Calculations with PBE+D3(BJ) in GPAW provided the band gap and energy above the bulk of the 9 sheets that contain germanium in the table.

```
crystal             form  band gap (eV)  energy above the bulk (J/m²)
GeSn2Se4S2      2 layers            0.3                          0.37
Ge2P2Te     single layer            0.0                          0.65
Cr2SiGeTe6      2 layers            0.3                          0.45
GeAsSe      single layer            1.9                          0.36
ZnGeBr6         5 layers            1.3                          0.21
CrGeTe3     single layer            0.2                          0.44
Zn2GeP2Cl2      2 layers            0.2                          0.49
VRhGe2Te6   single layer            0.0                          0.49
SiGe2P3         2 layers            0.9                          0.47
```

A higher energy above the bulk is mostly accompanied by a smaller band gap in this table. One deviation concerns SiGe2P3 and CrGeTe3: with 0.47 J/m² against 0.44 J/m², SiGe2P3 has the higher energy above the bulk, yet its band gap, 0.9 eV, is larger than the 0.2 eV of CrGeTe3.